Mean nearest-neighbour distance and effective electron mass in crystals of space group R-3m

This entry lists 8 crystals of space group R-3m together with their mean nearest-neighbour distance and effective electron mass, which I obtained from PBE calculations in VASP 6.6.1.

| crystal | mean nearest-neighbour distance (Å) | electron mass (mₑ) |
|---|---|---|
| BaNb2Bi2O11 | 2.04 | 0.347 |
| Mg2AsBr | 2.76 | 0.283 |
| Y4ZrHf3O14 | 2.13 | 0.676 |
| LiBiO2 | 2.39 | 0.387 |
| Mg6ZnSe7 | 2.74 | 0.316 |
| Mg2GaIn3O8 | 2.06 | 0.252 |
| Zr4HfO10 | 2.21 | 0.892 |
| Al3Ga4InN8 | 2.11 | 0.303 |

In this set the mean nearest-neighbour distance is smallest for BaNb2Bi2O11 (2.04 Å) and largest for Mg2AsBr (2.76 Å). Knowing the mean nearest-neighbour distance of a crystal in this table tells me little about its effective electron mass. Y4ZrHf3O14 and Al3Ga4InN8 have nearly the same mean nearest-neighbour distance (2.13 Å and 2.11 Å), but clearly different values of effective electron mass: 0.676 mₑ and 0.303 mₑ.